The band gap and formation energy shown here were calculated for 14 crystals of space group Cm with GPAW at the r2SCAN level. Mean atomic masses are taken from the formulas, not from the calculations.

```
crystal      band gap (eV)  mean atomic mass (u)  formation energy (eV/atom)
Mg2GeSnO4             2.00                    38                     -1.8180
Hf2Sn2S5O3            0.83                    67                     -1.5690
Hf2Pt2SeS7            0.79                    88                     -1.0343
TaV3B4                0.00                    47                     -0.8508
Pb6TeSe3S2            0.66                   139                     -0.5861
TaNbMo2As8            0.00                    89                     -0.4281
NbW3Si7Ge             0.00                    76                     -0.2931
Cu6SeS5               0.00                    52                     -0.2802
Ga4InSb5              0.27                   100                     -0.2396
NbW2C3                0.00                    83                     -0.2377
Ge2Sb2Te5             0.00                   114                     -0.0412
Ni3RhRu               0.00                    76                      0.0911
Si2Ge7Sn3             0.00                    77                      0.0955
Si4Ge2Sn3C5           0.00                    48                      0.3922
```

Formation energy and band gap mostly change in opposite directions, with higher formation energies going along with smaller band gaps. Ga4InSb5 and TaV3B4 go against this. Ga4InSb5 has the higher formation energy (-0.2396 eV/atom against -0.8508 eV/atom), yet its band gap, 0.27 eV, is larger than that of TaV3B4, 0.00 eV.

The highest formation energy belongs to Si4Ge2Sn3C5 with 0.3922 eV/atom, the lowest formation energy to Mg2GeSnO4 with -1.8180 eV/atom. Averaged over the 3 crystals that contain silicon, the formation energy is 0.0649 eV/atom. For the remaining crystals it is -0.6358 eV/atom.